Let me start with what is in the table: 7 point defects in crystals that contain niobium and their change in volume per atom, substitution energy and distance to the site's neighbours, each value from an unnamed-code calculation with r2SCAN.

| crystal | crystal structure | defect | change in volume (%) | substitution energy (eV) | mean distance to neighbours (Å) |
|---|---|---|---|---|---|
| LiNbO3 | R3c | S-doped, cell of 40 atoms | 3.88 | 4.191 | 2.36 |
| NbCr2 | cubic Laves | Ti-doped, cell of 24 atoms | 1.42 | −0.322 | 2.52 |
| NbS | NiAs type | Cl-doped, cell of 36 atoms | 0.94 | 1.707 | 2.73 |
| Nb3Ir | Pm-3n | Pd-doped, cell of 32 atoms | 0.19 | 1.291 | 2.90 |
| LiNb3O8 | Cmcm | Zn-doped, cell of 48 atoms | 0.14 | 2.448 | 1.86 |
| Ta4NbC4 | I4/m | N-doped, cell of 36 atoms | −0.36 | −0.723 | 2.22 |
| Nb3Au2 | I4/mmm | Mo-doped, cell of 25 atoms | −0.67 | 0.020 | 3.01 |

Nothing in the table has a distance to the site's neighbours above that of Mo-doped Nb3Au2, 3.01 Å, or below that of Zn-doped LiNb3O8, 1.86 Å. Here the substitution energy doesn't say much about the distance to the site's neighbours, and the two don't line up in any clear way. Here we treat the defects as neutral, and the energies assume atoms are exchanged with the pure elements.